Computed Fermi velocity and density of states near the Fermi level of crystals that contain silver

Calculated Fermi velocity and density of states near the Fermi level for 8 crystals that contain silver are given in the table. The calculations used WC as implemented in SIESTA. The crystal structures had been relaxed with PBE before these calculations. The mean atomic mass is not a result of the calculations. It follows directly from the formula.

```
crystal   structure  mean Fermi velocity (×10⁵ m/s)  DOS within 0.2 eV of the Fermi level (states/eV per atom)  mean atomic mass (u)
InAg        WC type                            11.3                                                       0.31                   111
AgSnTeSe        R3m                             7.8                                                       0.31                   108
CoAg2Ru     Heusler                             2.7                                                       1.17                    94
CoAg           R-3m                             3.3                                                       1.08                    83
CoAg        WC type                             3.0                                                       1.13                    83
Ti2Ag        I4/mmm                             3.3                                                       0.72                    68
AlCuAg         I4mm                            10.9                                                       0.23                    66
NiAgO2         R-3m                             2.4                                                       0.55                    50
```

There is a general tendency for the Fermi velocity to be lower in crystals whose density of states near the Fermi level is higher, with some departures. This does not hold for CoAg (R-3m) and NiAgO2. Although the density of states near the Fermi level of CoAg (R-3m) is higher (1.08 states/eV per atom compared with 0.55 states/eV per atom), its Fermi velocity is higher (3.3 ×10⁵ m/s compared with 2.4 ×10⁵ m/s). A mean density of states near the Fermi level of 1.13 states/eV per atom is found for the 3 crystals that contain cobalt, compared with 0.42 states/eV per atom for the remainder.